### Exercise: distance to the site's neighbours and change in volume per atom for a set of point defects in crystals that contain zinc

The distance to the site's neighbours and change in volume per atom of 7 point defects in crystals that contain zinc appear in the table that follows. They come from calculations with revPBE+D3(BJ), carried out in SIESTA.

```
crystal  crystal structure                      defect  mean distance to neighbours (Å)  change in volume (%)
ZnCdTe2                R3m                      25% Al                             2.71                  −0.2
MgZn4O5              I-4m2                      25% Al                             1.86                  −0.3
Mg7ZnO8               P2/m                    12.5% Cl                             2.57                  15.2
MgZn3O4              P-4m2   F-doped, cell of 32 atoms                             2.16                   1.7
ZnCdO2                P3m1                    11.1% Mg                             2.03                   0.0
ZnCdSe2               P3m1  As-doped, cell of 36 atoms                             2.44                  −0.4
ZnSb2O4           P4_2/mbc  Cu-doped, cell of 28 atoms                             2.10                   0.3
```

No clear tendency links the distances to the site's neighbours to the changes in volume per atom of these crystals.